What follows is a table of 16 crystals that contain indium. The density and effective hole mass in it were calculated at the r2SCAN level with VASP. Keep in mind that the mean atomic mass comes from the formula, not from the calculations.

| crystal | structure | density (g/cm³) | hole mass (mₑ) | mean atomic mass (u) |
|---|---|---|---|---|
| AlInB2N4 | P3m1 | 4.89 | 0.853 | 27 |
| Sc4InBN6 | P3m1 | 4.00 | 0.637 | 32 |
| ScInSiGeO7 | P1 | 4.58 | 2.156 | 34 |
| Al5InP6 | Cm | 2.83 | 0.360 | 36 |
| AlGaInN3 | I4mm | 6.44 | 0.703 | 42 |
| Sc5In3N8 | P3m1 | 5.06 | 0.307 | 43 |
| Al2GaIn3N6 | Cm | 5.88 | 0.493 | 46 |
| Y3Sc2InN6 | P-3m1 | 5.80 | 0.638 | 46 |
| Y6ScInN8 | R-3m | 5.97 | 0.701 | 50 |
| YScIn2N4 | Pm | 6.76 | 0.646 | 52 |
| GaInN2 | Pmc2_1 | 6.58 | 0.259 | 53 |
| AlGaIn6S8 | Amm2 | 4.19 | 0.572 | 65 |
| AlGaIn3As4P | Cm | 5.03 | 0.127 | 77 |
| Al4InSb5 | Cm | 4.52 | 0.200 | 83 |
| GaIn3Hg2Se8 | C2 | 5.96 | 0.279 | 103 |
| In2HgTe4 | I-4 | 6.15 | 0.206 | 134 |

- Looking down the columns, crystals with a larger effective hole mass usually show a lower mean atomic mass.
- Compare Y6ScInN8 with Al5InP6. Although Y6ScInN8 has the larger effective hole mass, 0.701 mₑ against 0.360 mₑ, its mean atomic mass of 50 u is higher than that of Al5InP6, 36 u.
- Splitting the table helps here: 6 crystals contain scandium, with a mean effective hole mass of 0.848 mₑ, while the others average 0.405 mₑ.
- The largest effective hole mass in the table belongs to ScInSiGeO7 (2.156 mₑ). The smallest belongs to AlGaIn3As4P (0.127 mₑ).